For 16 crystals that contain aluminium, the band gaps given here were obtained from calculations with PBE, performed in Elk 10.4.9. The atomic positions and cell shapes were taken from earlier relaxations carried out with PBEsol. The mean atomic mass follows from the formula of each compound and is included for reference, not as a calculated result. Calculations with PBE ordinarily yield band gaps below the experimental values.

```
crystal    structure  band gap (eV)  mean atomic mass (u)
YAlO3           R-3c           5.12                  32.8
Al3BN4         P-43m           3.37                  18.5
Ga3AlN4        P-43m           2.36                  36.5
AlInO3          R-3c           2.18                  38.0
ScAlP2          P3m1           1.65                  33.5
AlGa2P3        I-4m2           1.61                  43.2
InAlN2        P4/mmm           1.30                  42.5
Al4Sb3As       P-43m           0.81                  68.5
AlB2Sb2As       P3m1           0.63                  61.2
AlBP2           P3m1           0.39                  24.9
Al2Ru         I4/mmm           0.00                  51.7
AlCoAg          I4mm           0.00                  64.6
AlCo            R-3m           0.00                  43.0
Al3Cu2Ru5       P2/m           0.00                  71.3
AlFe       CsCl type           0.00                  41.4
AlCuAg          P3m1           0.00                  66.1
```

The 3 crystals that contain nitrogen have a mean band gap of 2.34 eV, while the remaining crystals have a mean of 0.95 eV. As a rule, though with some deviations, the crystals whose band gap is larger are those whose mean atomic mass is lower. A counterexample is provided by Al4Sb3As and AlCo. With a band gap of 0.81 eV, Al4Sb3As exceeds the 0.00 eV of AlCo in this respect, yet its mean atomic mass is higher: 68.5 u, as opposed to 43.0 u for AlCo.